Using the unnamed code with r2SCAN, we computed the maximum gap near the Fermi level and maximum shift of a host atom for a set of 12 point defects in crystals that contain nitrogen, listed in the table that follows.

```
crystal    crystal structure                                               defect  max. gap near the Fermi level (eV)  max. shift of a host atom (Å)
AlGaIn2N4                 Pm                         Al vacancy, cell of 31 atoms                                0.38                           0.39
ScAlN2                P4/mmm  N vacancy (next to 2 Al and 4 Sc), cell of 31 atoms                                0.69                           0.12
AlIn2N3                 P3m1            N vacancy (site 6 of 6), cell of 47 atoms                                0.74                           0.31
Y2GaInN4                R-3m                     Y interstitial, cell of 33 atoms                                0.74                           4.65
Ga4P3N                 P-4m2                    P-on-N antisite, cell of 32 atoms                                0.98                           0.26
Sc5InN6                 P2/m    In-on-Sc antisite (site 2 of 3), cell of 24 atoms                                1.11                           0.06
Al2GaInN4                 Cm                    Ga interstitial, cell of 33 atoms                                1.50                           0.69
ScAl2InN4               P3m1                  In-on-Sc antisite, cell of 32 atoms                                1.79                           0.10
Si5GeN8                 R-3m           N vacancy (next to 4 Si), cell of 27 atoms                                1.85                           0.05
YSc2In2N5               C2/m                  In-on-Sc antisite, cell of 30 atoms                                2.19                           0.07
Al3Ga5N8                P3m1    Al-on-Ga antisite (site 5 of 5), cell of 48 atoms                                2.98                           0.06
GaAlN2                   R3m                  Ga-on-Al antisite, cell of 28 atoms                                3.13                           0.05
```

- As a rule, though not without exceptions, a crystal with a larger maximum shift of a host atom in this table has a smaller maximum gap near the Fermi level.
- Compare the Ga interstitial in Al2GaInN4 with the N vacancy in ScAlN2: the maximum shift of a host atom is larger for the Ga interstitial in Al2GaInN4 (0.69 Å against 0.12 Å), while the maximum gap near the Fermi level is larger (1.50 eV against 0.69 eV).
- Among these crystals, the Ga-on-Al antisite in GaAlN2 has the largest maximum gap near the Fermi level, at 3.13 eV, while the Al vacancy in AlGaIn2N4 has the smallest maximum gap near the Fermi level, at 0.38 eV.